# Table of Poisson's ratio and formation energy for crystals of three elements

All values in the table below are results of calculations with LDA in SIESTA 5.4.2. They give the Poisson's ratio and formation energy of 6 crystals of three elements.

```
crystal           Poisson's ratio  formation energy (eV/atom)
Y3BiCl12 (Im-3m)             0.33                       -2.13
ZnCd3S4 (P-43m)              0.37                       -0.80
CsNa2P (Heusler)             0.41                       -0.30
TaNbTe8 (P422)               0.31                       -0.29
BiSbTe3 (P2/m)               0.25                       -0.17
ZnGeSe (P3m1)                0.28                       -0.01
```

The Poisson's ratio and the formation energy tend to move in opposite directions across the table. The tendency does not hold for CsNa2P and Y3BiCl12. With a Poisson's ratio of 0.41, CsNa2P exceeds Y3BiCl12 (0.33), but the formation energy of CsNa2P, -0.30 eV/atom, is higher than that of Y3BiCl12, -2.13 eV/atom. The formation energy ranges from -2.13 eV/atom for Y3BiCl12 to -0.01 eV/atom for ZnGeSe.